Table of mean nearest-neighbour distance and density for crystals that contain oxygen

The following table holds calculated values. It gives the mean nearest-neighbour distance and density for 11 crystals that contain oxygen. The calculations used r2SCAN+D4 in VASP. The mean atomic mass is not a result of the calculations. It follows from the formula of each crystal.

| crystal | mean nearest-neighbour distance (Å) | density (g/cm³) | mean atomic mass (u) |
|---|---|---|---|
| H4C4NO (C2/c) | 1.119 | 1.537 | 8 |
| Li2H2SeO5 (P2_1) | 1.499 | 2.669 | 17 |
| MgO (zinc blende) | 1.969 | 2.847 | 20 |
| GaInAg2O4 (P2/m) | 2.042 | 7.276 | 58 |
| ZnCdO2 (P4/mmm) | 2.259 | 7.517 | 52 |
| CsKBi2O6 (Fm-3m) | 2.309 | 7.340 | 69 |
| CsBiO3 (cubic perovskite) | 2.343 | 7.984 | 78 |
| CdO (rock salt) | 2.355 | 8.159 | 64 |
| BiClO (P4/nmm) | 2.565 | 7.706 | 87 |
| BaO (NiAs type) | 2.734 | 6.250 | 77 |
| Rb2O (antifluorite) | 2.918 | 4.058 | 62 |

Crystals with a larger mean nearest-neighbour distance mostly have a higher mean atomic mass as well. Rb2O and CsBiO3 form an exception. Rb2O has the larger mean nearest-neighbour distance of the two, with 2.918 Å against 2.343 Å. Its mean atomic mass, however, is lower, with 62 u against 78 u. The largest mean nearest-neighbour distance belongs to Rb2O. The smallest mean nearest-neighbour distance belongs to H4C4NO. These results say nothing about whether each crystal can be made. Some are known only from calculations.